The formation energy, density and volume per atom shown here for 7 crystals of four elements were not measured but calculated, with PBE as implemented in Quantum ESPRESSO.

| crystal | formation energy (eV/atom) | density (g/cm³) | volume per atom (Å³) |
|---|---|---|---|
| BaMgSe2O7 (Ama2) | −1.483 | 4.769 | 13.660 |
| Al4CoNi2Pt (I4/mmm) | −0.662 | 7.782 | 12.785 |
| AlSb2AsP2 (P3m1) | −0.039 | 3.709 | 30.396 |
| InCuSn2O6 (R3) | −1.324 | 6.599 | 12.879 |
| BaTiB2O6 (R-3) | −2.815 | 4.071 | 12.352 |
| Cu2HgSiSe4 (I-4) | −0.260 | 5.971 | 23.350 |
| Cd5Hg3Se4S4 (R3m) | −0.449 | 5.900 | 28.284 |

The volume per atom and the formation energy tended to rise together: where the volume per atom was larger, the formation energy was usually higher as well. A comparison of BaMgSe2O7 and Al4CoNi2Pt gave a contrary result: BaMgSe2O7 had a larger volume per atom (13.660 Å³, against 12.785 Å³ for Al4CoNi2Pt), but its formation energy was lower (−1.483 eV/atom, against −0.662 eV/atom). PBE is known to give somewhat larger volumes than measurement, leading to slightly underestimated densities.